Crystals that contain tin compared by band gap and effective hole mass

The rows hold 8 crystals that contain tin. Their band gap and effective hole mass are calculated values, obtained with rev-vdW-DF2 in CP2K. The structures were relaxed beforehand with PBE+D3(BJ). The mean atomic masses need no calculation. The formulas fix them.

| crystal | band gap (eV) | hole mass (mₑ) | mean atomic mass (u) |
|---|---|---|---|
| HfSn3SeS7 (P3m1) | 0.624 | 0.52 | 69.8 |
| ZrHfSnS6 (P3m1) | 0.767 | 0.67 | 64.5 |
| ZrHfSn2Se2S6 (P3m1) | 0.369 | 0.30 | 71.5 |
| HfPt2SnS8 (C2/m) | 0.543 | 0.61 | 78.7 |
| ZnSnSe2 (R3m) | 0.410 | 0.25 | 85.5 |
| Sn3Se5S (P3m1) | 0.385 | 0.55 | 87.0 |
| PtSnS4 (P2/m) | 0.640 | 0.44 | 73.7 |
| ZrHfSn2S8 (Pm) | 0.787 | 0.56 | 63.6 |

The band gap of ZrHfSn2S8 is the largest here, at 0.787 eV. That of ZrHfSn2Se2S6 is the smallest, at 0.369 eV. Crystals with a higher mean atomic mass tend to have a smaller band gap. One exception is HfPt2SnS8. Its mean atomic mass is higher than that of ZrHfSn2Se2S6, 78.7 u against 71.5 u. Yet its band gap is larger, 0.543 eV against 0.369 eV. The mean band gap is 0.447 eV for the 4 crystals that contain selenium, and 0.684 eV for the rest.

Not every crystal here is known to be makeable. Calculations of this kind cannot tell, and some exist only on paper.